Listed below are 10 crystals that contain caesium with their effective hole mass and mean nearest-neighbour distance, as computed with PBE in the unnamed plane-wave code.

| crystal | structure | hole mass (mₑ) | mean nearest-neighbour distance (Å) |
|---|---|---|---|
| Cs6TeSF2 | Fm-3m | 1.1 | 3.1540 |
| CsInBrF2 | Imm2 | 1.3 | 2.4975 |
| CsPbBr3 | cubic perovskite | 0.2 | 3.2496 |
| Cs4NbBiBr4Cl8 | C2/m | 2.6 | 2.8092 |
| CsBi | P2_1/c | 0.5 | 3.4907 |
| CsInCl3 | Fm-3m | 0.7 | 2.8897 |
| CsLaZrHfO6 | Amm2 | 1.5 | 2.2115 |
| CsSnBr3 | cubic perovskite | 0.1 | 3.1999 |
| CsLaZrHfO6 | Cm | 1.5 | 2.2124 |
| Cs2LiPb3I9 | P-3m1 | 0.2 | 3.3958 |

Of the crystals listed, CsBi has the largest mean nearest-neighbour distance (3.4907 Å) and CsLaZrHfO6 (Amm2) the smallest (2.2115 Å). The effective hole mass tends to fall as the mean nearest-neighbour distance rises across the table. CsBi and CsSnBr3 are one exception. CsBi has the larger mean nearest-neighbour distance of the two, 3.4907 Å compared with 3.1999 Å, while its effective hole mass, 0.5 mₑ, is larger than that of CsSnBr3, 0.1 mₑ. It cannot be inferred from these calculations that all of the crystals are obtainable in practice, and some have so far been proposed only theoretically.